Birefringence, band gap and electronic permittivity of crystals of space group P6_3/mmc from calculation

Using VASP with PBE, the birefringence, band gap and electronic permittivity were calculated for 6 crystals of space group P6_3/mmc, and the table below presents them side by side. The mean atomic mass given in the table is not a result of the calculations but follows directly from the chemical formula.

```
crystal  birefringence, extraordinary less ordinary index  band gap (eV)  electronic relative permittivity  mean atomic mass (u)
CaClF                                              -0.015           5.54                               2.9                 31.51
YCuO2                                              -0.123           2.64                               4.9                 46.11
YGaO3                                              -0.006           2.49                               4.2                 41.33
LiAlO2                                             -0.087           3.92                               3.0                 16.48
LiO                                                 0.335           2.04                               3.2                 11.47
CsMgCl3                                             0.017           5.11                               2.6                 52.71
```

Of all the crystals in the table, CaClF has the largest band gap, at 5.54 eV, whereas LiO has the smallest band gap, at 2.04 eV. A general trend links the two properties, in that a higher electronic permittivity usually comes with a smaller band gap. Compare YCuO2 with LiO: YCuO2 has the higher electronic permittivity, 4.9 against 3.2, while its band gap of 2.64 eV is larger than the 2.04 eV of LiO.